# Crystals that contain barium: calculated band gap and maximum zone-centre phonon frequency without LO shift

Listed are 6 crystals that contain barium with their band gap and maximum zone-centre phonon frequency without LO shift, as calculated by PBEsol in Quantum ESPRESSO 7.5.

\begin{tabular}{lrrr}
\hline
crystal & structure & band gap (eV) & max. phonon at Γ, no LO shift (cm⁻¹) \\
\hline
Ba2HfO4 & I4/mmm & 3.36 & 543 \\
BaAl2Te4 & I422 & 1.34 & 344 \\
BaZnSbF & P4/nmm & 0.00 & 243 \\
Ba2AuAs & Heusler & 0.47 & 107 \\
BaCd & CsCl type & 0.00 & 89 \\
Ba2Hg & I4/mmm & 0.00 & 86 \\
\hline
\end{tabular}

A general tendency is seen: as the band gap becomes larger, the maximum zone-centre phonon frequency without LO shift mostly becomes higher too. The tendency does not hold for Ba2AuAs compared with BaZnSbF. With band gap values of 0.47 eV and 0.00 eV, their maximum zone-centre phonon frequencies without LO shift are 107 cm⁻¹ and 243 cm⁻¹, so the maximum zone-centre phonon frequency without LO shift of Ba2AuAs is lower.